**Effective hole mass, Poisson's ratio, longitudinal speed of sound and band gap of crystals of 5 elements**

The table gives calculated values of the effective hole mass, Poisson's ratio, longitudinal speed of sound and band gap for 8 crystals of 5 elements. The calculations were done in the unnamed plane-wave code with HSE06.

\begin{tabular}{lrrrrr}
\hline
crystal & structure & hole mass (mₑ) & Poisson's ratio & longitudinal speed of sound (km/s) & band gap (eV) \\
\hline
CaMgGaAgSe4 & I-4 & 1.9 & 0.3821 & 3.824 & 2.409 \\
NaCdAgSiS4 & I-4 & 1.2 & 0.3511 & 4.476 & 2.574 \\
CdCuAgSiS4 & I-4 & 0.6 & 0.3383 & 4.770 & 2.150 \\
LiCdAgSiS4 & I-4 & 1.1 & 0.3232 & 4.598 & 2.839 \\
MgCu2SiSe2S2 & Fmm2 & 0.6 & 0.3177 & 5.077 & 2.402 \\
ZnGa2CdCu2S6 & P1 & 0.5 & 0.3089 & 5.106 & 1.645 \\
ZnAlGaSiAs4 & I-4 & 0.2 & 0.2425 & 5.476 & 1.931 \\
Al2B4Sb2As3P & Cm & 0.3 & 0.2008 & 6.639 & 1.127 \\
\hline
\end{tabular}

When the crystals are compared, those with a higher Poisson's ratio usually show a lower longitudinal speed of sound, though there may be exceptions. CdCuAgSiS4 departs from this tendency: its Poisson's ratio is higher than that of LiCdAgSiS4 (0.3383 against 0.3232), yet its longitudinal speed of sound is higher (4.770 km/s against 4.598 km/s). For the crystals that contain silver, 4 in total, the mean longitudinal speed of sound is 4.417 km/s. For the rest it is 5.575 km/s.